## A table of longitudinal speed of sound and elastic constant C11 for crystals that contain titanium

For 14 crystals that contain titanium, the longitudinal speed of sound and elastic constant C11 were calculated with PBEsol using the unnamed plane-wave code, and the results are collected in the following table. No calculation is needed for the mean atomic mass, which is given by the formula.

| crystal | structure | longitudinal speed of sound (km/s) | mean atomic mass (u) | C11 (GPa) |
|---|---|---|---|---|
| Ti3NbN4 | P4/mmm | 9.4 | 37 | 536.91 |
| TiV2MoN4 | P3m1 | 9.7 | 38 | 587.04 |
| TiNbCN | P4/mmm | 9.3 | 42 | 566.12 |
| Hf2TiSiO8 | I-4m2 | 6.9 | 47 | 381.06 |
| HfTiO4 | P6_3 | 6.0 | 48 | 109.18 |
| Ti3SnPb2O9 | P-3m1 | 6.5 | 55 | 320.34 |
| Ti3Ni2Mo | P4/mmm | 5.8 | 59 | 244.23 |
| HfTiCN | P4mm | 7.4 | 63 | 527.55 |
| HfTiN2 | P4/nmm | 7.1 | 64 | 512.18 |
| Ti2CuMo | Heusler | 6.0 | 64 | 240.41 |
| TiTaAl2 | P4/mmm | 5.7 | 71 | 287.96 |
| TiVIrMo | F-43m | 6.0 | 97 | 472.78 |
| TiTa4Mo5 | P4/mmm | 5.0 | 125 | 358.96 |
| TiTaW2 | P4/mmm | 4.6 | 149 | 324.56 |

A tendency can be seen for the elastic constant C11 to be higher in crystals whose longitudinal speed of sound is higher. An exception to the tendency is found in HfTiO4 and TiTaW2, where the longitudinal speed of sound is higher for HfTiO4 (6.0 km/s versus 4.6 km/s) while the elastic constant C11 of HfTiO4 is lower (109.18 GPa versus 324.56 GPa). A mean elastic constant C11 of 545.96 GPa is found for the 5 crystals that contain nitrogen, compared with 304.39 GPa for the others.